Calculated minimum direct gap, volume per atom and effective hole mass for crystals of two elements

I calculated the minimum direct gap, volume per atom and effective hole mass of 15 crystals of two elements with AM05, using Quantum ESPRESSO, and the values are collected in the table below.

| crystal | structure | minimum direct gap (eV) | volume per atom (Å³) | hole mass (mₑ) |
|---|---|---|---|---|
| MgTe | rock salt | 2.20 | 25.91 | 0.4 |
| InP | wurtzite | 0.67 | 25.33 | 0.2 |
| AlAs | zinc blende | 1.85 | 23.02 | 0.2 |
| KN3 | R-3m | 4.61 | 21.09 | 2.4 |
| AlP | wurtzite | 2.30 | 20.52 | 0.4 |
| MgSe | rock salt | 2.49 | 20.33 | 0.3 |
| GaP | wurtzite | 1.29 | 20.14 | 0.3 |
| ZnS | wurtzite | 2.20 | 19.26 | 0.4 |
| MgS | rock salt | 3.64 | 17.54 | 0.5 |
| SrO | rock salt | 3.34 | 16.93 | 0.8 |
| RuAs2 | Pnnm | 0.81 | 16.55 | 0.3 |
| CaC2 | I4/mmm | 2.18 | 15.66 | 2.4 |
| Ta2O5 | Cmmm | 2.76 | 13.86 | 2.2 |
| BP | wurtzite | 2.67 | 11.51 | 0.4 |
| MgO | rock salt | 4.56 | 9.43 | 0.8 |

The minimum direct gap ranges from 0.67 eV for InP up to 4.61 eV for KN3. Where the minimum direct gap is larger, the effective hole mass is mostly larger as well. One case that goes against this is BP and CaC2: BP has the larger minimum direct gap of the two (2.67 eV against 2.18 eV), yet its effective hole mass of 0.4 mₑ is smaller than the 2.4 mₑ of CaC2. The minimum direct gap goes down with each heavier member of the group: MgO 4.56 eV, MgS 3.64 eV, MgSe 2.49 eV, MgTe 2.20 eV. I find almost equal minimum direct gaps for KN3 and MgO, 4.61 eV and 4.56 eV, yet the effective hole mass is 2.4 mₑ for one and 0.8 mₑ for the other. The 3 crystals that contain oxygen have a mean minimum direct gap of 3.55 eV. For the others it is 2.24 eV.